Computed elastic constant C44, Young's modulus and lattice parameter a of crystals with the rock-salt structure

The table below lists the elastic constant C44, Young's modulus and lattice parameter a of 13 crystals with the rock-salt structure, all calculated with SevenNet-l3i5 in SevenNet 0.13.0.

| crystal | C44 (GPa) | Young's modulus (GPa) | a (Å) |
|---|---|---|---|
| LuS | 15 | 81 | 5.382 |
| ZrN | 96 | 311 | 4.615 |
| NbN | 15 | 142 | 4.453 |
| InSe | 13 | 46 | 5.936 |
| ZrC | 135 | 367 | 4.724 |
| TiC | 149 | 403 | 4.335 |
| SnS | 12 | 59 | 5.845 |
| ZrAs | 24 | 120 | 5.481 |
| LuN | 128 | 308 | 4.755 |
| HfC | 160 | 420 | 4.651 |
| MgS | 47 | 108 | 5.228 |
| TmN | 123 | 300 | 4.811 |
| MnS | 34 | 95 | 5.120 |

On the whole, crystals with a higher elastic constant C44 also have a higher Young's modulus, though the pattern is not without exceptions. MnS does not fit this tendency: its elastic constant C44 is higher than that of NbN (34 GPa against 15 GPa), yet its Young's modulus is lower (95 GPa against 142 GPa).